## Electron affinity, ionisation energy and band gap of films with (11-20) faces that contain antimony

The following table collects calculated electron affinity, ionisation energy and band gap for 9 films with (11-20) faces that contain antimony. We obtain them with LDA in Quantum ESPRESSO.

```
crystal            crystal structure                    film  electron affinity (eV)  ionisation energy (eV)  band gap (eV)
Ga4BiSbP2(11-20)                   –  8 Å, Bi at the surface                     4.0                    4.78          0.757
Ga2InSbAs2(11-20)               P3m1                   8.4 Å                     4.2                    4.95          0.773
Ga2SbP(11-20)                      –  8 Å, Sb at the surface                     4.2                    5.04          0.800
GaInSbAs(11-20)                 P3m1                   6.4 Å                     4.8                    5.10          0.290
Al2SbAs(11-20)                   R3m                  14.6 Å                     4.7                    5.10          0.443
AlInSbAs(11-20)                 P3m1                   6.4 Å                     4.8                    5.16          0.376
InSb(11-20)                 wurtzite                   4.5 Å                     3.9                    5.17          1.253
Ga4SbAsP2(11-20)                   –  8 Å, As at the surface                     4.3                    5.20          0.884
In2SbP(11-20)                   P3m1                   6.5 Å                     4.6                    5.22          0.572
```

The mean electron affinity is 4.6 eV among the 5 crystals that contain arsenic, compared with 4.2 eV among the others. In most cases, a crystal with a larger band gap shows a smaller electron affinity. The tendency does not hold for Ga4SbAsP2(11-20) and Ga4BiSbP2(11-20). Although Ga4SbAsP2(11-20) has a larger band gap (0.884 eV against 0.757 eV), its electron affinity is larger than that of Ga4BiSbP2(11-20) (4.3 eV against 4.0 eV).